Change in volume per atom and distance to the site's neighbours across a set of point defects in crystals that contain germanium

Below are change in volume per atom and distance to the site's neighbours for 10 point defects in crystals that contain germanium. Every value is a calculated result. The calculations used PBEsol and were run in GPAW.

```
crystal    crystal structure                      defect  change in volume (%)  mean distance to neighbours (Å)
SiGe             zinc blende                    12.5% Bi                  5.48                           2.6804
SiGe3                   P3m1  Bi-doped, cell of 48 atoms                  1.75                           2.6892
SiGe11                    Cm  In-doped, cell of 24 atoms                  1.74                           2.5605
SiGe6Sn5                P3m1                    5.56% Sb                  1.48                           2.7770
CdGeAs2                I-42d  Se-doped, cell of 32 atoms                  1.02                           2.6351
Si3Ge                     Cm  As-doped, cell of 24 atoms                 −0.35                           2.4398
SiGe3Sn2                P3m1  Al-doped, cell of 24 atoms                 −1.72                           2.4633
Si2Ge3Sn                  Cm  Ga-doped, cell of 24 atoms                 −2.12                           2.4360
Si3Ge5Sn2                 Cm   B-doped, cell of 30 atoms                 −2.98                           2.1268
Ge2PbC3                 P3m1   P-doped, cell of 24 atoms                 −4.01                           1.8711
```

The distance to the site's neighbours is largest for SiGe6Sn5 with 5.56% Sb (2.7770 Å) and smallest for P-doped Ge2PbC3 (1.8711 Å). The distance to the site's neighbours and the change in volume per atom mostly rise together. Where the distance to the site's neighbours is larger, the change in volume per atom is usually larger too. SiGe6Sn5 with 5.56% Sb and SiGe with 12.5% Bi are an example of an exception. Although the distance to the site's neighbours of SiGe6Sn5 with 5.56% Sb is larger, at 2.7770 Å against 2.6804 Å, its change in volume per atom is smaller, at 1.48 % against 5.48 %.